### Results for crystals of space group Pmm2 that contain oxygen: band gap and formation energy

The table lists the band gap and formation energy of 10 crystals of space group Pmm2 that contain oxygen, as calculated with PBE in Quantum ESPRESSO.

| crystal | band gap (eV) | formation energy (eV/atom) |
|---|---|---|
| Ba3Ti2SnO9 | 1.97 | −2.781 |
| SrTi2PbO6 | 2.26 | −2.738 |
| CaTi2PbO6 | 2.37 | −2.734 |
| BaTi2PbO6 | 2.15 | −2.711 |
| HfNb3O8 | 0.00 | −2.582 |
| NbAlPb2O6 | 1.85 | −2.122 |
| Ba2ZnGeO5 | 0.00 | −1.961 |
| LiAlPb2O6 | 0.00 | −1.243 |
| NaInSO | 0.17 | −1.124 |
| AuSn2PO6 | 0.25 | −0.942 |

The series CaTi2PbO6 2.37 eV, SrTi2PbO6 2.26 eV, BaTi2PbO6 2.15 eV exchanges one element for the next heavier member of its group. At each step, the band gap becomes smaller. The table shows a tendency for the band gap to be smaller in crystals whose formation energy is higher. The tendency does not hold for every pair. For AuSn2PO6, the formation energy is higher than for HfNb3O8 (−0.942 eV/atom and −2.582 eV/atom), but the band gap is larger (0.25 eV and 0.00 eV).